### Mean nearest-neighbour distance and minimum direct gap of crystals of space group P-62c

The table lists the mean nearest-neighbour distance and minimum direct gap of 7 crystals of space group P-62c, calculated with r2SCAN in the unnamed code. Unlike the other columns, the mean atomic mass comes from the formula alone.

| crystal | mean nearest-neighbour distance (Å) | mean atomic mass (u) | minimum direct gap (eV) |
|---|---|---|---|
| SrBe3O4 | 1.70 | 22.33 | 4.7 |
| BaScBO3F2 | 1.81 | 34.89 | 5.9 |
| BaAlBO3F2 | 1.73 | 32.64 | 7.3 |
| BaInBO3F2 | 1.84 | 43.62 | 4.9 |
| CaBe3O4 | 1.68 | 16.39 | 4.4 |
| BaBe3O4 | 1.73 | 28.55 | 4.9 |
| BaGaBO3F2 | 1.76 | 37.98 | 6.3 |

Crystals with a higher mean atomic mass mostly have a larger mean nearest-neighbour distance as well. One exception is BaGaBO3F2. Its mean atomic mass is higher than that of BaScBO3F2, 37.98 u against 34.89 u, but its mean nearest-neighbour distance is smaller, 1.76 Å against 1.81 Å. In the series BaAlBO3F2 1.73 Å, BaGaBO3F2 1.76 Å, BaInBO3F2 1.84 Å, one element moves down its group and the mean nearest-neighbour distance rises at each step. The largest mean nearest-neighbour distance in the table belongs to BaInBO3F2, 1.84 Å, the smallest to CaBe3O4, 1.68 Å.